Computed elastic constant C13, mean nearest-neighbour distance and Poisson's ratio of crystals of space group R3m

This table gives computed elastic constant C13, mean nearest-neighbour distance and Poisson's ratio for 9 crystals of space group R3m. The calculations used PBE as implemented in SIESTA 5.4.2. The mean atomic mass is not a computed result. It follows directly from the chemical formula.

<table>
<tr><th>crystal</th><th>C13 (GPa)</th><th>mean atomic mass (u)</th><th>mean nearest-neighbour distance (Å)</th><th>Poisson's ratio</th></tr>
<tr><td>Al2AsP</td><td>36</td><td>40</td><td>2.4213</td><td>0.25</td></tr>
<tr><td>AlInAs2</td><td>31</td><td>73</td><td>2.5350</td><td>0.27</td></tr>
<tr><td>KNbO3</td><td>60</td><td>36</td><td>2.0822</td><td>0.28</td></tr>
<tr><td>ZnGeN2</td><td>74</td><td>42</td><td>1.9052</td><td>0.30</td></tr>
<tr><td>Zn4CdSe4S</td><td>36</td><td>72</td><td>2.4596</td><td>0.34</td></tr>
<tr><td>VNiF</td><td>24</td><td>43</td><td>2.1907</td><td>0.36</td></tr>
<tr><td>CdHgS2</td><td>36</td><td>94</td><td>2.5878</td><td>0.36</td></tr>
<tr><td>ZnCdO2</td><td>102</td><td>52</td><td>2.0484</td><td>0.40</td></tr>
<tr><td>ZnCuO2</td><td>105</td><td>40</td><td>1.9702</td><td>0.41</td></tr>
</table>

Crystals with a larger mean nearest-neighbour distance tend to have a lower elastic constant C13. The trend is not strict. CdHgS2 and VNiF form an exception. CdHgS2 leads in mean nearest-neighbour distance, with 2.5878 Å against 2.1907 Å. Its elastic constant C13 is higher nonetheless, with 36 GPa against 24 GPa. We separate the 3 crystals that contain oxygen from the rest. Their mean elastic constant C13 is 89 GPa, against 40 GPa for the others.